**Lattice parameter a and density of crystals of space group R3 that contain ruthenium**

The table lists lattice parameter a and density for 8 crystals of space group R3 that contain ruthenium, all calculated with PBE in Quantum ESPRESSO. PBE generally overestimates volumes a little. Densities are therefore slightly underestimated.

| crystal | a (Å) | density (g/cm³) |
|---|---|---|
| Ru4Ge3C | 7.0698 | 9.5 |
| FeRuBi2O6 | 5.6641 | 8.7 |
| AlRu2BiO6 | 5.2804 | 7.7 |
| Ti2RuBiO6 | 5.5086 | 7.1 |
| Al2RuBiO6 | 5.2510 | 7.1 |
| Al5Cu5Ru2 | 4.6813 | 6.7 |
| Sc2RuBiO6 | 5.4779 | 6.4 |
| TiV2RuO6 | 4.9695 | 5.6 |

- Range of lattice parameter a: from 4.6813 Å for Al5Cu5Ru2 up to 7.0698 Å for Ru4Ge3C.
- There is a general tendency here for a larger lattice parameter a to go with a higher density.
- Against the trend, Sc2RuBiO6 has a density of 6.4 g/cm³, lower than the 7.1 g/cm³ of Al2RuBiO6, even though its lattice parameter a of 5.4779 Å is larger than the 5.2510 Å of Al2RuBiO6.
- Taking only the 3 crystals that contain aluminium gives a mean lattice parameter a of 5.0709 Å. All other entries give 5.7380 Å.